Results for crystals that contain platinum: densities of states near the Fermi level

We calculate densities of states near the Fermi level for 12 crystals that contain platinum with rev-vdW-DF2, using VASP, and list them below. All structures were relaxed with PBEsol before these calculations. Mean atomic masses come from the chemical formulas, not from the calculations.

```
crystal            DOS within 0.2 eV of the Fermi level (states/eV per atom)  mean atomic mass (u)
Pd4Pt (R-3m)                                                             2.0                 124.2
PdPtSiGe (Pmn2_1)                                                        0.3                 100.6
PtSn4 (Ccce)                                                             0.3                 134.0
SrPt3O6 (Cmmm)                                                           0.2                  76.9
PtIrSi2 (Pmc2_1)                                                         0.1                 110.9
Cu3AgPt2 (Amm2)                                                          0.4                 114.8
Al5Co2Pt3 (Cmmm)                                                         0.5                  83.8
LaPt5 (P6/mmm)                                                           0.7                 185.7
BaPt3O6 (Cmmm)                                                           0.3                  81.9
ZnCoPt2O4 (P2/m)                                                         0.6                  72.3
NiPtGe (P6_3/mmc)                                                        0.6                 108.8
PtGe (Pnma)                                                              0.3                 133.9
```

Sorted by density of states near the Fermi level, the crystals show no clear pattern in mean atomic mass. Of all entries, PtIrSi2 shows the lowest density of states near the Fermi level, 0.1 states/eV per atom, and Pd4Pt the highest density of states near the Fermi level, 2.0 states/eV per atom.